## Calculated values of maximum shift of a host atom and defect formation energy for a set of hafnium interstitials

Each row below is one of 14 hafnium interstitials, with its maximum shift of a host atom and defect formation energy as calculated by MACE using MACE-MPA-0.

| crystal | crystal structure | defect | max. shift of a host atom (Å) | defect formation energy (eV) |
|---|---|---|---|---|
| Hf4C3N | Pm-3m | Hf interstitial, cell of 33 atoms | 0.5 | 10.9 |
| ZrHfCN | R3m | Hf interstitial, cell of 29 atoms | 1.9 | 10.2 |
| HfC | rock salt | Hf interstitial, cell of 33 atoms | 0.5 | 10.0 |
| Hf4BC3 | Pm-3m | Hf interstitial, cell of 33 atoms | 0.6 | 7.9 |
| Hf2PN | R-3m | Hf interstitial, cell of 29 atoms | 0.7 | 6.1 |
| Li2HfF6 | P-31m | Hf interstitial, cell of 28 atoms | 3.8 | 5.8 |
| Hf3NbO8 | Pmm2 | Hf interstitial, cell of 25 atoms | 0.6 | 4.5 |
| Hf | fcc | Hf interstitial, cell of 28 atoms | 1.2 | 4.3 |
| ThHf2O6 | P-31m | Hf interstitial, cell of 28 atoms | 0.4 | 4.0 |
| ZrHfO4 | I4_1/a | Hf interstitial, cell of 25 atoms | 2.4 | 3.8 |
| HfVN2 | P-6m2 | Hf interstitial, cell of 33 atoms | 0.3 | 2.8 |
| HfTiPb2O6 | P4mm | Hf interstitial, cell of 31 atoms | 1.0 | 2.0 |
| Zr2HfTiO8 | I-4 | Hf interstitial, cell of 25 atoms | 0.6 | 1.7 |
| HfZn4SiO8 | I-4 | Hf interstitial, cell of 29 atoms | 1.8 | 0.7 |

For these crystals, maximum shift of a host atom and defect formation energy vary largely independently of each other. At the upper end of the maximum shift of a host atom range is the Hf interstitial in Li2HfF6, with 3.8 Å. At the lower end is the Hf interstitial in HfVN2, with 0.3 Å. For the defect energies, the defects are neutral and atoms are taken from or returned to the pure elements.